Data on elastic constant C12, formation energy and volume per atom for crystals of space group R-3m

The table lists elastic constant C12, formation energy and volume per atom for 9 crystals of space group R-3m, calculated with PET-OMAD-S in UPET 0.3.1. Unlike the other quantities, the mean atomic mass requires no calculation beyond the formula.

<table>
<tr><th>crystal</th><th>C12 (GPa)</th><th>formation energy (eV/atom)</th><th>mean atomic mass (u)</th><th>volume per atom (Å³)</th></tr>
<tr><td>SiGe</td><td>47.3</td><td>0.01</td><td>50.36</td><td>21.2</td></tr>
<tr><td>TiMoN2</td><td>200.9</td><td>-1.13</td><td>42.96</td><td>9.6</td></tr>
<tr><td>NbAuN2</td><td>110.0</td><td>-0.45</td><td>79.47</td><td>13.0</td></tr>
<tr><td>Ta2SiC</td><td>151.8</td><td>-0.48</td><td>100.50</td><td>13.7</td></tr>
<tr><td>K4PBr</td><td>7.8</td><td>-0.72</td><td>44.54</td><td>39.5</td></tr>
<tr><td>Ga6As</td><td>33.9</td><td>0.02</td><td>70.47</td><td>23.3</td></tr>
<tr><td>CsYTe2</td><td>13.0</td><td>-1.41</td><td>119.25</td><td>37.7</td></tr>
<tr><td>RuWN2</td><td>363.6</td><td>0.27</td><td>78.23</td><td>9.7</td></tr>
<tr><td>TiCu</td><td>77.0</td><td>0.07</td><td>55.71</td><td>13.8</td></tr>
</table>

Of all entries, RuWN2 has the highest elastic constant C12, 363.6 GPa, and K4PBr the lowest elastic constant C12, 7.8 GPa. Where the volume per atom is larger, the elastic constant C12 is mostly lower.

Against the trend, Ta2SiC, although its volume per atom (13.7 Å³) is larger than that of NbAuN2 (13.0 Å³), has an elastic constant C12 of 151.8 GPa, which is higher than the 110.0 GPa of NbAuN2. Although TiMoN2 and RuWN2 are close in volume per atom, at 9.6 Å³ and 9.7 Å³, they differ clearly in elastic constant C12, at 200.9 GPa and 363.6 GPa.